Calculated formation energy, lattice parameter a and minimum direct gap of crystals of space group F-43m

For 6 crystals of space group F-43m, the formation energy, lattice parameter a and minimum direct gap were calculated with PBE+D3(BJ) in SIESTA 5.4.2. The results are given in the following table. It should be kept in mind that the mean atomic mass follows from the composition and was not calculated.

| crystal | formation energy (eV/atom) | a (Å) | mean atomic mass (u) | minimum direct gap (eV) |
|---|---|---|---|---|
| KAgSiF6 | -2.643 | 8.322 | 32.1 | 3.4 |
| KAgSnF6 | -2.257 | 8.857 | 42.2 | 1.5 |
| KAgGeF6 | -2.249 | 8.549 | 37.1 | 2.1 |
| AlInP2 | -0.357 | 11.394 | 50.9 | 1.3 |
| AlInAs2 | -0.297 | 11.837 | 72.9 | 0.7 |
| InAlSb2 | -0.058 | 12.739 | 96.3 | 0.5 |

The minimum direct gap ranges from 0.5 eV for InAlSb2 to 3.4 eV for KAgSiF6. The order of the crystals by lattice parameter a is the reverse of their order by minimum direct gap in every position. A monotonic decrease in minimum direct gap is seen down the group in the series KAgSiF6 3.4 eV, KAgGeF6 2.1 eV, KAgSnF6 1.5 eV.